# Table of density and mean nearest-neighbour distance, crystals that contain molybdenum

Calculations with rev-vdW-DF2 in Quantum ESPRESSO 7.5 gave the density and mean nearest-neighbour distance shown here. The set covers 9 crystals that contain molybdenum. Mean atomic mass comes from the formula, not from the calculations.

```
crystal	mean atomic mass (u)	density (g/cm³)	mean nearest-neighbour distance (Å)
WMoS6 (Amm2)	59	4.6	2.259
ReMo3Te3S5 (P3m1)	85	7.0	2.528
VWMo2S8 (Pmm2)	57	5.4	2.387
TiMo3S8 (P-6m2)	49	4.5	2.414
Mo2Sn2Te5Se3 (P3m1)	109	6.9	2.804
Nb3MoS8 (Pmm2)	53	4.6	2.452
MoCl2O2 (Pmc2_1)	40	2.7	1.965
NbMo3Se8 (P-6m2)	84	6.7	2.550
Mo4Te5Se3 (P3m1)	105	7.4	2.644
```

Top of the range in mean nearest-neighbour distance: Mo2Sn2Te5Se3, 2.804 Å. Bottom: MoCl2O2, 1.965 Å. In most cases, where the mean nearest-neighbour distance is larger, the mean atomic mass is higher. Compare TiMo3S8 and WMoS6. TiMo3S8 has the larger mean nearest-neighbour distance, 2.414 Å against 2.259 Å. Its mean atomic mass, 49 u, is still lower than the 59 u of WMoS6.